# Crystals that contain iridium: shear modulus, bulk modulus and Poisson's ratio

Each row is one of 12 crystals that contain iridium. The columns hold shear modulus, bulk modulus and Poisson's ratio. The values come from SevenNet-0 calculations run in SevenNet 0.13.0.

| crystal | shear modulus (GPa) | bulk modulus (GPa) | Poisson's ratio |
|---|---|---|---|
| Ni3Ir (R-3m) | 75 | 247.5 | 0.362 |
| MnAl2Ir (P4/mmm) | 64 | 178.6 | 0.340 |
| Nb2IrRuO8 (Cmmm) | 59 | 209.7 | 0.371 |
| TaIrO4 (Pmn2_1) | 53 | 205.9 | 0.381 |
| FeCoPdIr (Pmmm) | 53 | 156.0 | 0.348 |
| AlCuIr (P3m1) | 48 | 196.8 | 0.388 |
| NiIr3Si2Ge2 (Fmm2) | 35 | 185.6 | 0.412 |
| Al3CoIr2 (C2/m) | 30 | 198.3 | 0.428 |
| YIr (CsCl type) | 30 | 125.0 | 0.389 |
| NiPtIr2Ge4 (Pm) | 30 | 136.0 | 0.398 |
| PtIrGe2 (Pmn2_1) | 27 | 140.4 | 0.408 |
| Co3IrSi8 (Cmmm) | 15 | 162.3 | 0.455 |

The Poisson's ratio ranges from 0.340 for MnAl2Ir to 0.455 for Co3IrSi8. Where the Poisson's ratio is higher, the shear modulus is usually lower. Compare NiIr3Si2Ge2 with YIr. The Poisson's ratio of NiIr3Si2Ge2, 0.412, is higher than the 0.389 of YIr. The shear modulus of NiIr3Si2Ge2, 35 GPa, is higher than the 30 GPa of YIr. This goes against the tendency. Al3CoIr2 and PtIrGe2 likewise break the pattern. The Poisson's ratio is higher for Al3CoIr2 (0.428) than for PtIrGe2 (0.408). The shear modulus of Al3CoIr2 (30 GPa) is still higher than that of PtIrGe2 (27 GPa).